## Computed shear modulus, volume per atom and density of crystals that contain selenium

The shear modulus, volume per atom and density given here for 13 crystals that contain selenium were obtained by calculation, using PET-MAD-S 1.6 as implemented in UPET.

| crystal | shear modulus (GPa) | volume per atom (Å³) | density (g/cm³) |
|---|---|---|---|
| Hg8Te4Se3S (C2/m) | 16 | 25.80 | 9.6 |
| CdHg2SnSe4 (Pmmm) | 22 | 24.34 | 8.1 |
| MgHg2TeSe2 (Immm) | 20 | 24.65 | 8.0 |
| Pb4Te2SeS (P2/m) | 22 | 31.57 | 7.9 |
| ZnHgTeSe (Pmm2) | 18 | 28.84 | 6.8 |
| Zn3Hg2SeS4 (Imm2) | 21 | 22.64 | 5.9 |
| MgCdSn3Se5 (Cm) | 10 | 25.40 | 5.8 |
| Cd5PbTeSe5 (Cm) | 7 | 30.83 | 5.8 |
| Sn2SeS (R-3m) | 27 | 26.04 | 5.6 |
| TiAg4Se2S2 (Fmm2) | 12 | 23.52 | 5.5 |
| MgCu3SeS3 (Pm) | 14 | 19.26 | 4.2 |
| Ca4ScNbSe8 (C2/m) | 19 | 27.01 | 4.1 |
| Mg3SeS2 (I-4m2) | 20 | 23.88 | 2.5 |

Sn2SeS has the highest shear modulus in this set, 27 GPa, while Cd5PbTeSe5 has the lowest, 7 GPa. Comparing the shear modulus with the density across the table, no clear pattern appears. Among the crystals, 3 contain cadmium. Their mean shear modulus is 13 GPa, compared with 19 GPa for the others.